Calculations with r2SCAN in the unnamed code supply the lattice parameter a and elastic constant C12 of 8 crystals of space group P312, and the table collects the results.

```
crystal   a (Å)  C12 (GPa)
NbAl10W    4.91         69
TaAl10W    4.91         69
SrMnSeO6   4.90        109
SrMnSO6    4.76        117
Al10WMo    4.87         72
SrMnWO6    5.07        111
TiAl10W    4.90         84
SrMnTeO6   5.08        106
```

Comparing the lattice parameter a with the elastic constant C12 across the table, we find no consistent pattern connecting them. A clear group trend appears in SrMnSO6 117 GPa, SrMnSeO6 109 GPa, SrMnTeO6 106 GPa: as one element is exchanged for its heavier neighbour in the same group, the elastic constant C12 drops at every step.